# Crystals that contain zinc: calculated minimum direct gaps

For 7 crystals that contain zinc, the minimum direct gaps listed here were calculated with mBEEF, using VASP 6.6.1. All structures had first been relaxed with r2SCAN. As for the mean atomic mass, it follows from the formula and involves no calculation.

| crystal | structure | mean atomic mass (u) | minimum direct gap (eV) |
|---|---|---|---|
| Zn2HgTe3 | P1 | 119.0 | 0.52 |
| Zn5Cd2Te7 | R3m | 103.2 | 1.30 |
| Zn2Cd2TeS3 | R3m | 72.4 | 0.24 |
| LaZnPO | R-3m | 62.8 | 1.58 |
| Cu2ZnSnS4 | I-4 | 54.9 | 0.52 |
| Zn4SeS3 | Pmm2 | 54.6 | 2.62 |
| SrZnO2 | Cmcm | 46.2 | 2.86 |

In general, a higher mean atomic mass goes with a smaller minimum direct gap, though not in every case. One exception is Zn2HgTe3: its mean atomic mass is higher than that of Zn2Cd2TeS3 (119.0 u against 72.4 u), yet its minimum direct gap, 0.52 eV, is larger than that of Zn2Cd2TeS3, 0.24 eV. At the top of the range in minimum direct gap stands SrZnO2 with 2.86 eV, while Zn2Cd2TeS3, with 0.24 eV, sits at the bottom.